## Computed minimum optical phonon frequency and mean nearest-neighbour distance across crystals of space group I-4 that contain oxygen

Table of minimum optical phonon frequency and mean nearest-neighbour distance, calculated with PET-MAD-S 1.6 in UPET, covering 10 crystals of space group I-4 that contain oxygen.

| crystal | min. optical phonon at Γ (cm⁻¹) | mean nearest-neighbour distance (Å) |
|---|---|---|
| VAlSn2O8 | 111.57 | 1.8275 |
| BaCdW2O8 | 55.09 | 1.9160 |
| Ti2VAlO8 | 101.86 | 1.8032 |
| TiCrBi2O8 | 59.81 | 1.8534 |
| SnSiO4 | 123.84 | 1.6759 |
| SiPbO4 | 119.44 | 1.7020 |
| HfGe2SnO8 | 125.12 | 1.8284 |
| Sc2TaBiO8 | -50.54 | 1.9956 |
| BaW2PbO8 | 37.43 | 1.9336 |
| SiGeO4 | 157.46 | 1.6413 |

On the whole, crystals with a larger mean nearest-neighbour distance have a lower minimum optical phonon frequency, though not without exception. HfGe2SnO8 goes against this: its mean nearest-neighbour distance is larger than that of Ti2VAlO8 (1.8284 Å against 1.8032 Å), yet its minimum optical phonon frequency of 125.12 cm⁻¹ is higher than the 101.86 cm⁻¹ of Ti2VAlO8. Sc2TaBiO8 has the largest mean nearest-neighbour distance, at 1.9956 Å. SiGeO4 has the smallest, at 1.6413 Å. Negative values in the phonon table stand for imaginary frequencies. These show that the structure is not stable in this form.